# Densities of crystals of space group Amm2

The following table holds calculated values. It gives the densities for 20 crystals of space group Amm2. The calculations used PBE in VASP. The mean atomic mass is fixed by the composition. It was not calculated.

```
crystal   mean atomic mass (u)  density (g/cm³)
AlH7                      4.25             0.51
BeH2                      3.68             0.68
Ca3Cl2                   38.23             1.79
KMg6Zn                   31.29             2.04
Li2AlO2                  14.57             2.17
NiH2Cl                   24.04             2.53
SiB6                     13.28             2.57
Mg6TiW                   47.19             3.93
Al6W                     49.39             4.02
ZnBe3Se4                 51.04             4.48
Zr3TiSi8                 45.52             4.66
BaB                      74.07             4.87
Ga3BAs4                  64.96             5.11
Mo2C3                    45.59             5.30
Ga4AsN3                  49.48             5.67
In4BiSb3                129.19             5.73
Zr2BN3                   39.21             5.96
RbPd4N3                  69.15             6.27
LuSc                    109.96             6.77
FePt                    125.46            14.92
```

As a rule, a higher density goes with a higher mean atomic mass in this table. Compare Zr2BN3 with ZnBe3Se4. The density is higher for Zr2BN3 (5.96 g/cm³ against 4.48 g/cm³). The mean atomic mass is lower for Zr2BN3 (39.21 u against 51.04 u). This runs against the tendency. ZnBe3Se4 has heavier atoms than Zr2BN3. One might expect it to be denser. Yet its volume per atom is 18.9 Å³, while that of Zr2BN3 is 10.9 Å³. Because density is mean atomic mass over volume per atom, the extra room makes ZnBe3Se4 less dense. The density ranges from 0.51 g/cm³ for AlH7 to 14.92 g/cm³ for FePt.